Calculated surface energy and mean nearest-neighbour distance are given for 9 films that contain titanium, using PBEsol as implemented in Quantum ESPRESSO 7.5.

```
crystal        crystal structure    film  surface energy (J/m²)  mean nearest-neighbour distance (Å)
Ti9Se2(010)                 Pbam  23.0 Å                   1.59                               2.6252
Ti2SO(010)                  Imm2  12.2 Å                   1.15                               2.0986
TiO2(010)                   Pbcn   5.5 Å                   0.97                               1.8284
TiNbO4(100)                 Imm2   3.9 Å                   0.50                               1.8467
TiNbC2(11-20)               R-3m   4.6 Å                   3.81                               2.1300
TiAu4(100)                  I4/m   9.7 Å                   1.89                               2.7547
TiWTe8(100)                 P422   6.4 Å                   0.19                               2.8155
HfTiCN(11-20)                R3m   4.7 Å                   3.54                               2.0993
Ti2Pd(100)                I4/mmm   7.7 Å                   2.39                               2.6655
```

We find the smallest mean nearest-neighbour distance for TiO2(010), 1.8284 Å, and the largest for TiWTe8(100), 2.8155 Å. We see no systematic dependence of mean nearest-neighbour distance on surface energy here.